Current results on shear modulus, density and Debye temperature for crystals of four elements

The table below lists the shear modulus, density and Debye temperature I have calculated so far for 11 crystals of four elements, using PET-OMat-S+D3(BJ) in UPET 0.3.1.

<table>
<tr><th>crystal</th><th>structure</th><th>shear modulus (GPa)</th><th>density (g/cm³)</th><th>elastic Debye temperature (K)</th></tr>
<tr><td>InAgHg2Te4</td><td>I-42m</td><td>13</td><td>6.86</td><td>142.8</td></tr>
<tr><td>Cd3HgSe3S</td><td>R3m</td><td>14</td><td>5.98</td><td>168.1</td></tr>
<tr><td>Cd3TeSeS</td><td>P3m1</td><td>14</td><td>5.43</td><td>172.0</td></tr>
<tr><td>InBSbP</td><td>P3m1</td><td>41</td><td>5.36</td><td>330.3</td></tr>
<tr><td>Ga5Sb3AsP</td><td>P1</td><td>35</td><td>5.31</td><td>286.8</td></tr>
<tr><td>Ga4InAs4P</td><td>I-4</td><td>37</td><td>5.15</td><td>309.6</td></tr>
<tr><td>MgCdSn2As4</td><td>I-4</td><td>21</td><td>5.02</td><td>223.4</td></tr>
<tr><td>Ga4InAsP4</td><td>I-4</td><td>42</td><td>4.54</td><td>362.4</td></tr>
<tr><td>Cs4Sn3PbBr12</td><td>Im-3m</td><td>9</td><td>4.26</td><td>141.7</td></tr>
<tr><td>Cu4SiCS6</td><td>C2</td><td>20</td><td>3.90</td><td>295.2</td></tr>
<tr><td>LuScB2S6</td><td>R-3</td><td>30</td><td>3.68</td><td>353.4</td></tr>
</table>

On the whole, a higher shear modulus is mostly found in the crystals whose Debye temperature is higher. The trend fails for LuScB2S6 and Ga4InAs4P. LuScB2S6 leads in Debye temperature, 353.4 K to 309.6 K, and yet its shear modulus of 30 GPa is lower than the 37 GPa of Ga4InAs4P. I split the table: the mean shear modulus is 39 GPa for the 4 crystals that contain phosphorus and 17 GPa for the remaining ones.